**Crystals that contain silicon: calculated maximum zone-centre phonon frequency without LO shift, band gap, bulk modulus and minimum optical phonon frequency**

Using CP2K with LDA, we obtained the maximum zone-centre phonon frequency without LO shift, band gap, bulk modulus and minimum optical phonon frequency of 8 crystals that contain silicon, listed below.

| crystal | structure | max. phonon at Γ, no LO shift (cm⁻¹) | band gap (eV) | bulk modulus (GPa) | min. optical phonon at Γ (cm⁻¹) |
|---|---|---|---|---|---|
| CoNi4Si10 | I4/m | 417.13 | 0.0 | 173.10 | 186 |
| Si5Ge | Imm2 | 510.54 | 0.5 | 93.18 | 119 |
| Si2Ge2PbC | Imm2 | 822.63 | 0.0 | 91.88 | 97 |
| Si3Ge | P-4m2 | 496.68 | 0.3 | 91.50 | 123 |
| Si5Pb | P3m1 | 487.73 | 0.0 | 78.86 | 58 |
| SiGe7 | P-43m | 388.10 | 0.4 | 76.26 | 78 |
| Si2Ge3Sn | I-4m2 | 394.38 | 0.2 | 74.42 | 67 |
| Si3Ge5Sn2 | Imm2 | 400.15 | 0.3 | 72.22 | 57 |

With almost equal bulk moduli of 93.18 GPa and 91.88 GPa, Si5Ge and Si2Ge2PbC still differ clearly in band gap: 0.5 eV against 0.0 eV. Across these crystals, the bulk modulus gives little guide to the band gap.